**A look at the elastic constant C11, estimated Vickers hardness, bulk modulus and elastic constant C44 of crystals of space group I-4**

The table below lists the elastic constant C11, estimated Vickers hardness, bulk modulus and elastic constant C44 of 7 crystals of space group I-4. I calculated all values with PET-MAD-S 1.6+D3(BJ) in UPET 0.3.1.

```
crystal,C11 (GPa),estimated Vickers hardness (GPa),bulk modulus (GPa),C44 (GPa)
Al5AsN4,278.0,15.20,170,144.84
AlGa4P5,137.3,7.48,82,64.82
Ga4SbAsP2,106.9,6.42,68,55.48
AlGa4As5,114.4,6.18,68,53.06
Ga4InAs5,105.0,5.65,63,48.76
Al5Sb4As,88.9,4.55,55,40.08
AlGa4Sb5,83.2,4.24,52,37.10
```

The bulk modulus and the estimated Vickers hardness largely move in step: the higher the one, the higher the other, as a rule.